For 6 crystals of space group P-3m1 I calculated the net spin moments per atom with PBEsol, running the calculations in GPAW. The table lists the results. All structures come from an earlier relaxation with PBE, and I used them as they were. The mean atomic mass is not a result of the calculations. It follows directly from each formula.

```
crystal      net moment per atom (μB)  mean atomic mass (u)
MgMn2Te3                        0.001                    86
Mn2CdTe3                        0.004                   101
Mn2ZnTe3                        0.005                    93
Al6Co3AgPt2                     0.112                    70
K2CoNiO4                        0.128                    32
Li2CoNiO4                       0.128                    24
```

Of the crystals in the table, 3 contain tellurium. Their mean net spin moment per atom is 0.003 μB, while the others average 0.123 μB. As a rule, the mean atomic mass is lower where the net spin moment per atom is larger, though not in every case. Compare Mn2CdTe3 with MgMn2Te3. With 0.004 μB against 0.001 μB, Mn2CdTe3 has a larger net spin moment per atom, yet its mean atomic mass of 101 u is higher than the 86 u of MgMn2Te3.